### Computed volume per atom, formation energy and density for a set of crystals that contain hafnium

Calculated values of volume per atom, formation energy and density are reported here for 21 crystals that contain hafnium. They were obtained with VASP at the PBEsol level. The mean atomic mass requires no calculation, being determined by the composition of each crystal.

| crystal | structure | volume per atom (Å³) | formation energy (eV/atom) | density (g/cm³) | mean atomic mass (u) |
|---|---|---|---|---|---|
| Sr3Hf2TiO9 | P-3m1 | 13.072 | −3.41 | 6.87 | 54.1 |
| Sr3Hf2NbO9 | P4/mmm | 13.491 | −3.29 | 7.03 | 57.1 |
| SrHfAl2O6 | R32 | 10.134 | −3.14 | 6.82 | 41.6 |
| HfNbO4 | P2_1 | 10.611 | −3.08 | 8.75 | 55.9 |
| ZrHf2GeO8 | P-4m2 | 10.714 | −3.01 | 8.38 | 54.1 |
| Hf2SiSnO8 | P-1 | 11.081 | −2.86 | 7.89 | 52.6 |
| Zr2HfTiS2O6 | C2 | 16.297 | −2.71 | 4.83 | 47.4 |
| ZrHfPb2O6 | Pm | 14.267 | −2.61 | 9.08 | 78.0 |
| Hf2TlSbO6 | Amm2 | 13.953 | −2.58 | 9.27 | 77.9 |
| ZrHfTiN3 | Imm2 | 10.902 | −1.94 | 9.13 | 59.9 |
| HfTi3NbN5 | R3m | 9.971 | −1.80 | 8.08 | 48.5 |
| Hf5GeN8 | F-43m | 12.468 | −1.49 | 10.25 | 76.9 |
| CsRbHfI6 | F-43m | 41.954 | −1.43 | 5.09 | 128.7 |
| ZrHf3Sn2O2 | C2 | 18.506 | −1.42 | 10.05 | 112.0 |
| HfTiRuN3 | P3m1 | 10.038 | −1.16 | 10.19 | 61.6 |
| ScZr3HfAlN2 | P3m1 | 16.808 | −1.10 | 6.82 | 69.0 |
| ZrHfSiSe6 | P3m1 | 20.798 | −0.64 | 6.85 | 85.7 |
| HfTaMoSi6 | P2 | 14.404 | −0.57 | 7.99 | 69.3 |
| HfHg2Se4 | I-4 | 28.004 | −0.50 | 7.59 | 127.9 |
| HfSi | CsCl type | 17.171 | −0.33 | 9.99 | 103.3 |
| CaHfAg7Hg3 | Pm | 18.987 | −0.08 | 11.48 | 131.3 |

There is a broad tendency for the mean atomic mass to increase with the volume per atom: entries with a larger volume per atom mostly show a higher mean atomic mass. A comparison of Zr2HfTiS2O6 and HfTiRuN3 runs against this tendency. Zr2HfTiS2O6 has the larger volume per atom of the two (16.297 Å³ against 10.038 Å³), while its mean atomic mass (47.4 u) is lower than that of HfTiRuN3 (61.6 u). Across the table, the volume per atom is largest for CsRbHfI6 (41.954 Å³) and smallest for HfTi3NbN5 (9.971 Å³).